### Crystals of space group Cm that contain sulfur: formation energy and bulk modulus

Below, 10 crystals of space group Cm that contain sulfur are listed together with their formation energy and bulk modulus. All values were computed in UPET 0.3.1 with PET-OMat-S.

| crystal | formation energy (eV/atom) | bulk modulus (GPa) |
|---|---|---|
| Zn3Al3As2PS3 | -0.678 | 67.25 |
| Zn2SeS | -0.753 | 61.65 |
| Zn4CdSe2S3 | -0.734 | 59.76 |
| Mg2ZnHgS4 | -0.930 | 55.79 |
| Cd3Hg3SeS5 | -0.387 | 49.66 |
| Zn3HgTe2SeS | -0.460 | 45.37 |
| Cd12Te2Se9S | -0.592 | 42.70 |
| CdAg2SnTe3S | -0.255 | 37.82 |
| Mn2TeS | -0.268 | 36.47 |
| Sn4Te2SeS5 | -0.292 | 34.17 |

A higher formation energy is, for most entries, accompanied by a lower bulk modulus. This does not apply to every pair. Zn3Al3As2PS3 has a higher formation energy than Mg2ZnHgS4 (-0.678 eV/atom and -0.930 eV/atom) and nevertheless a higher bulk modulus (67.25 GPa and 55.79 GPa).